Listed below are 9 films that contain magnesium with their ionisation energy, band gap and surface energy, all calculated with PBEsol using the unnamed plane-wave code.

<table>
<tr><th>crystal</th><th>crystal structure</th><th>film</th><th>ionisation energy (eV)</th><th>band gap (eV)</th><th>surface energy (J/m²)</th></tr>
<tr><td>MgZn4O5(100)</td><td>I-4</td><td>10.8 Å</td><td>5.98</td><td>1.14</td><td>1.734</td></tr>
<tr><td>Mg2C(110)</td><td>antifluorite</td><td>11.5 Å</td><td>4.02</td><td>0.52</td><td>1.444</td></tr>
<tr><td>MgVO3(110)</td><td>Cmcm</td><td>14.0 Å</td><td>3.88</td><td>0.43</td><td>1.195</td></tr>
<tr><td>MgTaNbO6(100)</td><td>P-42_1m</td><td>4.7 Å</td><td>7.99</td><td>3.09</td><td>1.024</td></tr>
<tr><td>MgZnO2(110)</td><td>P4/mmm</td><td>17.0 Å</td><td>4.56</td><td>1.35</td><td>0.867</td></tr>
<tr><td>MgH2(100)</td><td>rutile</td><td>11.2 Å</td><td>5.97</td><td>3.06</td><td>0.652</td></tr>
<tr><td>Mg2V2O7(110)</td><td>C2/m</td><td>15.1 Å</td><td>7.41</td><td>2.61</td><td>0.635</td></tr>
<tr><td>MgFeF4(100)</td><td>Cmmm</td><td>6.7 Å</td><td>5.54</td><td>0.16</td><td>0.478</td></tr>
<tr><td>MgHgTe2(110)</td><td>I-42d</td><td>6.8 Å</td><td>5.31</td><td>1.52</td><td>0.280</td></tr>
</table>

Of all entries, MgTaNbO6(100) has the largest band gap (3.09 eV) and MgFeF4(100) the smallest band gap (0.16 eV). As a tendency, the ionisation energy increases with the band gap. Mg2C(110) and MgFeF4(100) are one exception to this tendency: Mg2C(110) has the larger band gap (0.52 eV against 0.16 eV), yet its ionisation energy is lower (4.02 eV against 5.54 eV). MgHgTe2(110) and MgZn4O5(100) also depart from the tendency. Although MgHgTe2(110) has the larger band gap of the two (1.52 eV against 1.14 eV), its ionisation energy of 5.31 eV is lower than the 5.98 eV found for MgZn4O5(100). MgTaNbO6(100) and MgH2(100) have nearly the same band gap (3.09 eV and 3.06 eV) but clearly different ionisation energies (7.99 eV and 5.97 eV).